Computed formation energy and lattice parameter a of crystals of space group I-43m

Using UPET 0.3.1 with PET-OMat-S, the formation energy and lattice parameter a were calculated for 9 crystals of space group I-43m, and the table below presents them side by side.

| crystal | formation energy (eV/atom) | a (Å) |
|---|---|---|
| Zn8Au5 | -0.18 | 9.432 |
| Zn8Cu5 | -0.10 | 8.867 |
| Zn8Co5 | -0.01 | 8.729 |
| Na3TaSe4 | -0.98 | 7.541 |
| Na3PSe4 | -0.76 | 7.381 |
| Na3SbS4 | -0.77 | 7.250 |
| Na3TaS4 | -1.13 | 7.217 |
| Na3NbS4 | -1.08 | 7.210 |
| Na3AsS4 | -0.76 | 7.125 |

The table suggests that the lattice parameter a follows the formation energy in the same direction, so that a higher formation energy generally goes along with a larger lattice parameter a. Na3AsS4 and Na3TaSe4 run against this tendency. Na3AsS4 has the higher formation energy (-0.76 eV/atom against -0.98 eV/atom), while its lattice parameter a of 7.125 Å is smaller than the 7.541 Å of Na3TaSe4.